## Maximum shift of a host atom and defect formation energy of oxygen interstitials

The table lists the maximum shift of a host atom and defect formation energy of 20 oxygen interstitials, all calculated with MACE-MPA-0+D3(BJ) in MACE.

```
crystal    crystal structure                            defect  max. shift of a host atom (Å)  defect formation energy (eV)
AgSbBr4                 P2/m  O interstitial, cell of 25 atoms                           1.53                        -0.943
HfSe2              CdI2 type  O interstitial, cell of 28 atoms                           0.96                        -1.728
SiO2                  P3_221  O interstitial, cell of 28 atoms                           0.87                         2.079
LaYCl6                   P-6  O interstitial, cell of 25 atoms                           0.87                         0.275
Ga4GeO8                 C2/m  O interstitial, cell of 27 atoms                           0.84                         1.765
Al4SiO8                 C2/m  O interstitial, cell of 27 atoms                           0.80                         2.132
TiSnSeS3                P3m1  O interstitial, cell of 25 atoms                           0.77                        -1.278
MgO                 wurtzite  O interstitial, cell of 49 atoms                           0.73                         1.028
HfGeO4                  Cmmm  O interstitial, cell of 25 atoms                           0.71                         1.419
Al2GaInO6              P-3m1  O interstitial, cell of 31 atoms                           0.70                         1.896
GaInO3                   R-3  O interstitial, cell of 41 atoms                           0.67                         1.960
Ba2ZrTiO6               P4mm  O interstitial, cell of 31 atoms                           0.64                         1.331
Si2GeSnO8               Cmm2  O interstitial, cell of 25 atoms                           0.64                         3.028
Y2TaNbO8                  C2  O interstitial, cell of 25 atoms                           0.60                         1.347
GeS2                P4_2/nmc  O interstitial, cell of 25 atoms                           0.56                        -0.639
SiGe5N8                F-43m  O interstitial, cell of 29 atoms                           0.49                         1.811
Bi2SeO5                 Aem2  O interstitial, cell of 33 atoms                           0.47                        -0.614
BaS2                    C2/c  O interstitial, cell of 25 atoms                           0.33                        -1.497
LiNbO2              P6_3/mmc  O interstitial, cell of 33 atoms                           0.26                         0.433
AlGaCu2O4               P2/m  O interstitial, cell of 33 atoms                           0.23                         0.095
```

Looking at maximum shift of a host atom, the range runs from 0.23 Å for the O interstitial in AlGaCu2O4 up to 1.53 Å for the O interstitial in AgSbBr4. There is no clear pattern between maximum shift of a host atom and defect formation energy across these crystals.